Calculated elastic constant C33, estimated Vickers hardness and Poisson's ratio of crystals that contain boron

The table below lists 8 crystals that contain boron with their elastic constant C33, estimated Vickers hardness and Poisson's ratio, all calculated with PET-OMat-S in UPET 0.3.1.

| crystal | structure | C33 (GPa) | estimated Vickers hardness (GPa) | Poisson's ratio |
|---|---|---|---|---|
| BN | wurtzite | 1021.23 | 57 | 0.11 |
| B6Sb5As | P3m1 | 239.35 | 13 | 0.17 |
| AlBAs2 | P3m1 | 238.44 | 9 | 0.20 |
| Ga3B2N5 | I-4m2 | 414.86 | 21 | 0.24 |
| Al2BAsP2 | I-4m2 | 170.76 | 8 | 0.26 |
| Ga3InBAs5 | R3m | 141.00 | 5 | 0.26 |
| Ga3BSbP3 | P3m1 | 175.45 | 5 | 0.29 |
| GaB2Sb2As | P3m1 | 136.32 | 5 | 0.30 |

BN sits at the low end with a Poisson's ratio of 0.11, and GaB2Sb2As at the high end with 0.30. There is a tendency for the estimated Vickers hardness to be lower where the Poisson's ratio is higher. Ga3B2N5 has a higher Poisson's ratio than B6Sb5As (0.24 vs. 0.17), yet the estimated Vickers hardness of Ga3B2N5 is higher: 21 GPa vs. 13 GPa. The 4 crystals that contain gallium have a mean Poisson's ratio of 0.27, against 0.18 for the rest.